A table of distance to the site's neighbours and change in volume per atom for point defects in crystals that contain germanium

The following table gives calculated values for the distance to the site's neighbours and change in volume per atom of 12 point defects in crystals that contain germanium. The calculations were carried out in the unnamed code with rVV10.

| crystal | crystal structure | defect | mean distance to neighbours (Å) | change in volume (%) |
|---|---|---|---|---|
| GeS2 | Ibam | Al-doped, −2.4% biaxial strain in the (001) plane, cell of 36 atoms | 2.284 | 0.16 |
| GeSb2Se4 | R3m | Al-doped, cell of 28 atoms | 2.403 | 1.19 |
| GeSe | Pnma | 12.5% Nb | 2.604 | -2.93 |
| GeSb2Te2Se2 | R3m | 12.5% As | 2.823 | -0.84 |
| MgGe2Br6 | P-3m1 | In-doped, cell of 36 atoms | 2.941 | 0.74 |
| GeSb4Te6S | P-3m1 | Hf-doped, cell of 36 atoms | 2.952 | 0.26 |
| Ge2BiSbTe5 | R3m | Hf-doped, cell of 36 atoms | 2.960 | -0.50 |
| GeBiSb3Te7 | P3m1 | Ga-doped, cell of 48 atoms | 3.084 | -0.35 |
| GeSb2Te2S2 | R3m | 25% Cl | 3.117 | -1.62 |
| Ge2As2Te5 | P-3m1 | 25% Sb | 3.118 | 2.26 |
| Ge3I5Br | P3m1 | 16.7% In | 3.158 | 0.98 |
| GeBi2Te4 | R-3m | Zn-doped, cell of 28 atoms | 3.340 | -1.33 |

We find no clear connection between distance to the site's neighbours and change in volume per atom among these crystals. The crystals Ga-doped GeBiSb3Te7 and Ge2As2Te5 with 25% Sb agree closely in distance to the site's neighbours (3.084 Å against 3.118 Å) but differ markedly in change in volume per atom (-0.35 % against 2.26 %).